**Calculated substitution energy and distance to the site's neighbours of nitrogen-doped crystals**

Listed here are 10 nitrogen-doped crystals together with their substitution energy and distance to the site's neighbours, each obtained from a SevenNet-l3i5 calculation in SevenNet.

```
crystal,crystal structure,defect,substitution energy (eV),mean distance to neighbours (Å)
La2BiO2,I4/mmm,"N-doped, cell of 25 atoms",3.8,2.33
Mo2C,P-31m,"N-doped, cell of 27 atoms",-0.6,2.11
GeO2,P4_2/mnm,"N-doped, cell of 24 atoms",4.7,1.89
BaSrTi2O6,Amm2,"N-doped, cell of 30 atoms",5.0,1.93
ZrO2,P4_2/mnm,"N-doped, cell of 24 atoms",5.4,2.16
Y2CO,R-3m,"N-doped, cell of 28 atoms",3.3,2.49
Mg2Zn2Se3S,P3m1,"N-doped, cell of 32 atoms",2.7,2.04
RuO2,rutile,"N-doped, cell of 24 atoms",2.8,1.92
Mg3ZnO4,Pmm2,"N-doped, cell of 32 atoms",5.0,2.08
SiGeO4,C222_1,"N-doped, cell of 24 atoms",5.0,1.79
```

No clear connection between the distance to the site's neighbours and the substitution energy can be seen among these crystals. Among these crystals, N-doped Y2CO has the largest distance to the site's neighbours, at 2.49 Å, and N-doped SiGeO4 the smallest, at 1.79 Å. Defect energies are for neutral defects, with atoms exchanged with the pure elements.